### Crystals that contain nickel: net spin moments per atom

SIESTA was used with PW91 to calculate net spin moments per atom. The calculations cover 8 crystals that contain nickel. The table below gives the results. The crystal structures were relaxed beforehand with PBEsol. The chemical formula alone gives the mean atomic mass. It is listed for reference, not as a calculated result.

```
crystal     structure  net moment per atom (μB)  mean atomic mass (u)
Mn2CoNi        P4/mmm                     2.179                    57
MnFeNiPd         P4mm                     1.897                    69
Fe2CoNi          Pmmm                     1.830                    57
Fe2Co3Ni         Pmm2                     1.772                    58
Fe2Co5Ni       P4/mmm                     1.714                    58
Co3Ni3Pt2       P-4m2                     1.030                    93
Co2Ni2PdPt       P3m1                     0.932                    89
NiPd             R-3m                     0.535                    83
```

Sorting by mean atomic mass gives a rough picture of the net spin moment per atom. Crystals with a higher mean atomic mass mostly have a smaller net spin moment per atom. Compare Co3Ni3Pt2 with NiPd. The mean atomic mass is 93 u for Co3Ni3Pt2 and 83 u for NiPd, so it is higher for Co3Ni3Pt2. The net spin moment per atom is 1.030 μB for Co3Ni3Pt2 and 0.535 μB for NiPd, which is larger for Co3Ni3Pt2.